Calculated values for crystals that contain palladium, volume per atom and shear modulus

For 11 crystals that contain palladium we calculated the volume per atom and shear modulus with MEAM, using LAMMPS 22 Jul 2025. The results are collected in the table below.

| crystal | structure | volume per atom (Å³) | shear modulus (GPa) |
|---|---|---|---|
| Ni3Pd2 | I4/mmm | 12.6 | 70.32 |
| Ni2Pd | Immm | 12.4 | 69.74 |
| FePd | R-3m | 13.7 | 47.57 |
| Co5Pd3 | P-6m2 | 12.6 | 74.81 |
| Ni7Pd | Pmmm | 11.5 | 81.98 |
| Ni2Pd | CdI2 type | 12.5 | 72.11 |
| FePd3 | Pmmm | 14.3 | 45.57 |
| FePd3 | I4/mmm | 14.2 | 45.23 |
| Co3Pd | Pmmm | 12.2 | 110.98 |
| Ni5Pd3 | P2/m | 12.6 | 70.67 |
| Ni2Pd | I4/mmm | 12.4 | 73.71 |

The highest shear modulus in the table belongs to Co3Pd, and the lowest shear modulus belongs to FePd3 (I4/mmm). In most rows, a higher shear modulus is paired with a smaller volume per atom. Treat this as a tendency, not a rule. A counterexample: Co5Pd3 (shear modulus 74.81 GPa, volume per atom 12.6 Å³) and Ni2Pd (Immm) (shear modulus 69.74 GPa, volume per atom 12.4 Å³). The shear modulus of Co5Pd3 is higher, yet its volume per atom is larger.